Computed with r2SCAN+D3(BJ)-ATM (unnamed code): substitution energy and distance to the site's neighbours for 9 aluminium-doped crystals.

| crystal | crystal structure | defect | substitution energy (eV) | mean distance to neighbours (Å) |
|---|---|---|---|---|
| HfB2 | P6/mmm | Al-doped, cell of 54 atoms | 3.81 | 1.9928 |
| CdCN2 | R-3m | Al-doped, cell of 64 atoms | 2.78 | 1.7080 |
| SiC | P6_3mc | Al-doped, cell of 32 atoms | 1.78 | 1.9694 |
| SiO2 | P4_2/mnm | Al-doped, cell of 24 atoms | 1.16 | 1.8502 |
| BeSnAsP | Cc | Al-doped, cell of 32 atoms | 0.48 | 2.3902 |
| WSiC2 | P3m1 | Al-doped, cell of 48 atoms | 0.03 | 1.9969 |
| Sn4As3P | Pm-3m | Al-doped, cell of 32 atoms | −0.30 | 2.7021 |
| GaAgSe2 | I-42d | Al-doped, cell of 40 atoms | −0.77 | 2.3919 |
| CuGe2As3 | Cc | Al-doped, cell of 36 atoms | −0.92 | 2.4445 |

At 2.7021 Å, the distance to the site's neighbours of Al-doped Sn4As3P is the largest here. The distance to the site's neighbours of Al-doped CdCN2, 1.7080 Å, is the smallest. Crystals with a larger distance to the site's neighbours mostly have a lower substitution energy. An exception: Al-doped HfB2 has a larger distance to the site's neighbours than Al-doped SiO2 (1.9928 Å, 1.8502 Å), and still its substitution energy is higher (3.81 eV, 1.16 eV).